Table of ionisation energy and band gap for films with (110) faces that contain selenium

Below, 14 films with (110) faces that contain selenium are listed together with their ionisation energy and band gap. All values were obtained from calculations with PBE in VASP 6.6.1.

```
crystal          crystal structure                     film  ionisation energy (eV)  band gap (eV)
Sn4PbTe4Se(110)               I4mm                   12.8 Å                   4.213            0.5
Pb2SeS(110)                 P4/mmm                    9.0 Å                   4.431            0.8
MgPb2Te2Se(110)               I4mm                    6.3 Å                   4.593            0.7
Pb5Se3S2(110)                 C2/m                    8.2 Å                   4.679            1.1
Zn3TeSe2(110)                    –  12 Å, Te at the surface                   5.121            1.3
Cd3TeSe2(110)                    –  13 Å, Te at the surface                   5.270            0.9
MgSe(110)                rock salt                    3.9 Å                   5.318            1.8
HgSe(110)              zinc blende                    4.4 Å                   5.413            1.1
ZnSe(110)              zinc blende                   16.2 Å                   5.677            1.5
Ga2Ag2SeS3(110)                  –   8 Å, Se at the surface                   5.852            1.7
Cd3Se2S(110)                Cmc2_1                   12.7 Å                   5.856            1.3
ZnBeSe2(110)                 I-42d                    5.8 Å                   5.958            2.2
CaSeO3(110)                   Pnma                   10.3 Å                   6.127            4.1
Y2Si2SeO6(110)                   –  11 Å, Se at the surface                   6.448            3.9
```

With 4.1 eV, the band gap of CaSeO3(110) is the largest in the table. That of Sn4PbTe4Se(110), 0.5 eV, is the smallest. In most cases, the band gap is larger where the ionisation energy is higher. One departure is seen for Cd3Se2S(110), whose ionisation energy of 5.856 eV is higher than the 5.318 eV of MgSe(110), while its band gap of 1.3 eV is smaller than the 1.8 eV of MgSe(110). A similar exception is presented by HgSe(110) in comparison with Zn3TeSe2(110). Although a higher ionisation energy is computed for HgSe(110) (5.413 eV, against 5.121 eV for Zn3TeSe2(110)), a band gap of 1.1 eV is obtained, which is smaller than the value of 1.3 eV for Zn3TeSe2(110). The mean band gap is 0.8 eV among the 4 crystals that contain lead and 2.0 eV among the others.